**Calculated density, band gap and mean nearest-neighbour distance for crystals of space group Pnma**

The table below gives the density, band gap and mean nearest-neighbour distance of 12 crystals of space group Pnma, calculated with r2SCAN in VASP 6.6.1.

| crystal | density (g/cm³) | band gap (eV) | mean nearest-neighbour distance (Å) |
|---|---|---|---|
| LaCu | 6.83 | 0.00 | 2.7770 |
| HfRuSi | 10.84 | 0.00 | 2.5497 |
| PdB | 9.08 | 0.00 | 1.9759 |
| NiB | 7.28 | 0.00 | 1.9459 |
| SrRuO3 | 6.51 | 0.00 | 2.0857 |
| MgCuP | 4.50 | 0.21 | 2.4552 |
| AgSbS2 | 5.12 | 1.47 | 2.4826 |
| Ba2CdTe3 | 5.56 | 1.86 | 3.0642 |
| Cs2O | 5.03 | 2.16 | 2.7431 |
| LaLuS3 | 5.59 | 2.66 | 2.6882 |
| SrMgO2 | 4.31 | 4.41 | 2.1217 |
| CsCSN | 2.98 | 4.77 | 1.7928 |

In most cases, going to a crystal with a larger band gap brings a lower density. The tendency does not hold everywhere. Take LaLuS3 and MgCuP: LaLuS3 has the larger band gap, 2.66 eV against 0.21 eV, but its density of 5.59 g/cm³ is higher than the 4.50 g/cm³ of MgCuP.